**Crystals of space group P6/mmm and their computed densities**

I calculated the densities of 15 crystals of space group P6/mmm with PBE, using VASP, and put the results in the table below. The mean atomic mass column comes straight from the chemical formula, not from the calculations.

| crystal | mean atomic mass (u) | density (g/cm³) |
|---|---|---|
| NbRe2 | 155.11 | 15.89 |
| Ru2Pb | 136.45 | 12.75 |
| ZrHfSe4 | 97.60 | 7.98 |
| AgSn2 | 115.10 | 7.68 |
| Al3WB2 | 47.73 | 6.74 |
| SnSb2C3 | 66.38 | 6.71 |
| CaCu3C2 | 42.46 | 5.96 |
| La2AlF | 80.95 | 5.41 |
| SbS3 | 54.48 | 4.21 |
| Sc3Ga2As | 58.21 | 4.11 |
| ZrBr2Cl | 71.62 | 3.33 |
| Al4Ni | 33.32 | 3.14 |
| SiB4C | 13.89 | 2.92 |
| Na3Be2GaSb3 | 58.00 | 2.60 |
| AlClF2 | 25.11 | 2.26 |

I get the highest density for NbRe2, 15.89 g/cm³, and the lowest density for AlClF2, 2.26 g/cm³. I see a tendency for a higher density to come with a higher mean atomic mass, with a few entries that don't follow it. One case that doesn't fit is Al3WB2 compared with ZrBr2Cl. The density of Al3WB2 is 6.74 g/cm³ and that of ZrBr2Cl is 3.33 g/cm³, but the mean atomic mass of Al3WB2 (47.73 u) is lower than the 71.62 u of ZrBr2Cl. The heavier atoms would make ZrBr2Cl denser than Al3WB2, but the extra room reverses that: 35.7 Å³ per atom for ZrBr2Cl, against 11.8 Å³ for Al3WB2. CaCu3C2 and Sc3Ga2As break the trend as well. CaCu3C2 has the higher density of the two (5.96 g/cm³ vs. 4.11 g/cm³), but its mean atomic mass of 42.46 u is lower than the 58.21 u I get for Sc3Ga2As. Although its atoms are heavier, Sc3Ga2As is the less dense of the two because they take up more room: 23.5 Å³ per atom against 11.8 Å³ for CaCu3C2.